Young's modulus, maximum zone-centre phonon frequency without LO shift and volume per atom of crystals that contain platinum

The table lists Young's modulus, maximum zone-centre phonon frequency without LO shift and volume per atom for 12 crystals that contain platinum, calculated with SevenNet-0 in SevenNet 0.13.0. Mean atomic masses are taken from the formulas, not from the calculations.

| crystal | structure | Young's modulus (GPa) | max. phonon at Γ, no LO shift (cm⁻¹) | volume per atom (Å³) | mean atomic mass (u) |
|---|---|---|---|---|---|
| Mn5Ni4Pt | P4/mmm | 79.32 | 232.60 | 13.0 | 70.5 |
| HfCo2PtSi4 | Pm | 118.23 | 409.87 | 13.9 | 75.5 |
| Al2CuPtRu2 | P4mm | 107.76 | 358.27 | 13.6 | 85.8 |
| CoPtSiGe | Pmn2_1 | 92.25 | 371.76 | 14.2 | 88.7 |
| ZrPtRuSi2 | I-4m2 | 50.86 | 495.33 | 15.9 | 88.7 |
| Ni2Pt2SiGe3 | Pm | 61.43 | 358.86 | 14.9 | 94.2 |
| CoNiPt | P4/nmm | 164.19 | 277.44 | 12.6 | 104.2 |
| Fe2CoNi2Pt3 | Cmmm | 158.07 | 225.61 | 12.9 | 109.2 |
| Fe2Ni2AuPt3 | Pmm2 | 141.86 | 197.50 | 13.8 | 126.4 |
| CaPt6B2 | P6/mmm | 68.38 | 564.61 | 16.8 | 136.9 |
| TiPt3 | Cu3Au type | 158.59 | 130.14 | 15.4 | 158.3 |
| YPtBi | P4_2/mmc | 59.52 | 172.23 | 26.2 | 164.3 |

Crystals with a higher Young's modulus mostly have a smaller volume per atom. The trend does not hold for TiPt3 and Mn5Ni4Pt. With 158.59 GPa against 79.32 GPa, the Young's modulus of TiPt3 is higher, while its volume per atom, 15.4 Å³ against 13.0 Å³, is larger. Of the crystals listed, CoNiPt has the highest Young's modulus (164.19 GPa) and ZrPtRuSi2 the lowest Young's modulus (50.86 GPa).